**Values of surface energy and mean nearest-neighbour distance in films with (0001) faces that contain oxygen**

This table covers 10 films with (0001) faces that contain oxygen. Their surface energy and mean nearest-neighbour distance were obtained from calculations with MACE-MPA-0+D3(BJ) in MACE.

```
crystal       crystal structure    film  surface energy (J/m²)  mean nearest-neighbour distance (Å)
LiNbO3(0001)                R-3   4.7 Å                  0.678                                 1.92
ZnSnO3(0001)                R-3   9.5 Å                  0.818                                 1.99
GeO2(0001)               P3_221   7.6 Å                  1.109                                 1.77
Gd2O3(0001)               P-3m1  17.5 Å                  1.152                                 2.31
Ga2O3(0001)                R-3c   9.0 Å                  1.360                                 1.89
In2O3(0001)                R-3c   9.7 Å                  1.449                                 2.10
GaInO3(0001)                R-3  18.8 Å                  1.548                                 2.00
ScInO3(0001)                R-3   9.6 Å                  1.658                                 2.08
Al2O3(0001)                R-3c   8.7 Å                  2.045                                 1.79
SiO2(0001)               P3_221   9.2 Å                  2.400                                 1.60
```

SiO2(0001) shows the highest surface energy in the table (2.400 J/m²), while LiNbO3(0001) shows the lowest surface energy (0.678 J/m²). Across the table, the mean nearest-neighbour distance and the surface energy vary without a recognizable connection. Although their mean nearest-neighbour distance is almost equal (1.77 Å for GeO2(0001), 1.79 Å for Al2O3(0001)), the two crystals differ markedly in surface energy, with 1.109 J/m² and 2.045 J/m².